Calculated band gaps of crystals that contain cadmium

The following entries cover 11 crystals that contain cadmium. Their band gaps are calculated values, obtained with r2SCAN+D3(BJ) in GPAW. The geometries were taken from an earlier relaxation with PBE+D3(BJ). The column of mean atomic mass is fixed by the formula of each crystal and is not a computed result.

| crystal | band gap (eV) | mean atomic mass (u) |
|---|---|---|
| Cd2AsCl (P3m1) | 0.00 | 83.8 |
| CdHgI4 (P-4m2) | 1.90 | 136.8 |
| Cd2AsBr (P3m1) | 0.00 | 94.9 |
| ZnCdCl4 (C2/m) | 4.33 | 53.3 |
| Cd2PCl (P3m1) | 0.00 | 72.8 |
| CaMgCd2Cl8 (P2/m) | 4.45 | 47.7 |
| CdSn3O4 (P4mm) | 0.42 | 66.6 |
| Cd2AsI (P3m1) | 0.15 | 106.7 |
| CdBr2 (R-3m) | 3.35 | 90.7 |
| CdHgAsCl (P3m1) | 0.00 | 105.8 |
| CdSiN2 (P-6m2) | 0.00 | 42.1 |

The values give no sign of a systematic link between the band gap and the mean atomic mass. Splitting the table gives a mean band gap of 0.04 eV for the 4 crystals that contain arsenic and of 2.06 eV for all others.